**Elastic constant C44, band gap and estimated Vickers hardness, calculated for crystals that contain gallium**

Calculated values of elastic constant C44, band gap and estimated Vickers hardness are given for 8 crystals that contain gallium. The calculations used PBE in the unnamed code.

| crystal | structure | C44 (GPa) | band gap (eV) | estimated Vickers hardness (GPa) |
|---|---|---|---|---|
| Al5GaN6 | P31m | 105.98 | 3.606 | 17.72 |
| GaP | zinc blende | 64.49 | 1.578 | 7.74 |
| Al2GaInSb4 | P-4m2 | 32.83 | 0.287 | 3.95 |
| Ga7Sb3As4 | R3 | 29.34 | 0.000 | 4.95 |
| Ga2InAs2N | P3m1 | 29.24 | 0.000 | 2.37 |
| GaIn3As2P2 | R3m | 26.99 | 0.000 | 4.63 |
| GaIn4Sb5 | I-4m2 | 26.24 | 0.000 | 3.08 |
| GaIn2Sb2As | P3m1 | 21.09 | 0.000 | 3.50 |

On the whole, the band gap rises with the elastic constant C44.

With PBE, calculated band gaps are generally underestimated relative to measurement.